**Results for point defects in crystals that contain zinc: density of states near the Fermi level and distance to the site's neighbours**

The table lists density of states near the Fermi level and distance to the site's neighbours for 10 point defects in crystals that contain zinc, calculated with PBE in VASP 6.6.1.

<table>
<tr><th>crystal</th><th>crystal structure</th><th>defect</th><th>DOS within 0.4 eV of the Fermi level (states/eV per atom)</th><th>mean distance to neighbours (Å)</th></tr>
<tr><td>BaZn2</td><td>Imma</td><td>Ca-doped, cell of 24 atoms</td><td>0.7</td><td>3.7057</td></tr>
<tr><td>Sr2ZnBi2</td><td>Ibam</td><td>12.5% La</td><td>0.2</td><td>3.3807</td></tr>
<tr><td>Mg14ZnGa</td><td>Amm2</td><td>Au-doped, cell of 32 atoms</td><td>0.4</td><td>3.0538</td></tr>
<tr><td>Zn2Al5</td><td>C2/m</td><td>6.67% Ge</td><td>0.4</td><td>2.8725</td></tr>
<tr><td>LaZn2</td><td>cubic Laves</td><td>25% Al</td><td>0.6</td><td>2.8338</td></tr>
<tr><td>ZnAl4Pd</td><td>I422</td><td>Cd-doped, cell of 24 atoms</td><td>0.4</td><td>2.7532</td></tr>
<tr><td>TiZnNiCu</td><td>P4mm</td><td>25% Fe</td><td>0.7</td><td>2.7433</td></tr>
<tr><td>LaZn2AlAs</td><td>P4/nmm</td><td>25% Cd</td><td>0.4</td><td>2.6923</td></tr>
<tr><td>ZnPt5P</td><td>P4/mmm</td><td>Se-doped, cell of 28 atoms</td><td>0.4</td><td>2.5323</td></tr>
<tr><td>ZnIr2Si2</td><td>P-3m1</td><td>8.33% Ge</td><td>0.3</td><td>2.5293</td></tr>
</table>

Across these crystals, the distance to the site's neighbours says little about the density of states near the Fermi level. The distance to the site's neighbours spans from 2.5293 Å for ZnIr2Si2 with 8.33% Ge to 3.7057 Å for Ca-doped BaZn2. The distance to the site's neighbours of Cd-doped ZnAl4Pd (2.7532 Å) is close to that of TiZnNiCu with 25% Fe (2.7433 Å), while the densities of states near the Fermi level differ clearly (0.4 states/eV per atom and 0.7 states/eV per atom).